### Point defects in crystals that contain phosphorus: maximum gap near the Fermi level and change in volume per atom

This table holds calculated maximum gap near the Fermi level and change in volume per atom for 18 point defects in crystals that contain phosphorus. The method was r2SCAN, run in VASP.

\begin{tabular}{lrrrr}
\hline
crystal & crystal structure & defect & max. gap near the Fermi level (eV) & change in volume (\%) \\
\hline
Al6P5N & P31m & C-doped, cell of 36 atoms & 1.9 & -3.047 \\
In2AsP & R3m & Si-doped, cell of 28 atoms & 0.5 & -1.075 \\
Al4Sb2AsP & R3m & Zn-doped, cell of 32 atoms & 1.0 & -0.477 \\
AlP & zinc blende & S-doped, cell of 54 atoms & 1.9 & -0.357 \\
AlGaAsP & Pmm2 & 12.5\% Zn & 1.5 & -0.238 \\
InP & zinc blende & Hg-doped, cell of 32 atoms & 0.9 & -0.211 \\
B6P5N & Cm & 20\% S & 0.8 & 0.308 \\
Ga2PN & Cm & S-doped, cell of 32 atoms & 0.7 & 0.588 \\
Al2BP3 & P3m1 & 16.7\% Se & 0.6 & 0.765 \\
CdP2 & Pna2\_1 & In-doped, cell of 24 atoms & 1.5 & 0.779 \\
BP & wurtzite & Cl-doped, cell of 72 atoms & 0.5 & 0.942 \\
AuPS4 & I-4 & Si-doped, cell of 24 atoms & 1.4 & 1.115 \\
B6PN5 & R3 & O-doped, cell of 48 atoms & 2.7 & 1.180 \\
AlIn5As4P2 & Pmm2 & Sn-doped, cell of 24 atoms & 0.3 & 1.267 \\
Al2GaBP4 & Pmm2 & Ge-doped, cell of 32 atoms & 1.0 & 3.098 \\
Zn2PHO5 & P-1 & 12.5\% Sb & 1.9 & 5.390 \\
GaIn3P4 & P-43m & 12.5\% Te & 0.8 & 5.820 \\
AlPO4 & C222\_1 & Pb-doped, cell of 24 atoms & 4.4 & 7.750 \\
\hline
\end{tabular}

Pb-doped AlPO4 has the largest change in volume per atom in the table, at 7.750 %. C-doped Al6P5N has the smallest change in volume per atom, at −3.047 %. Knowing the change in volume per atom of a crystal here does not help to guess its maximum gap near the Fermi level.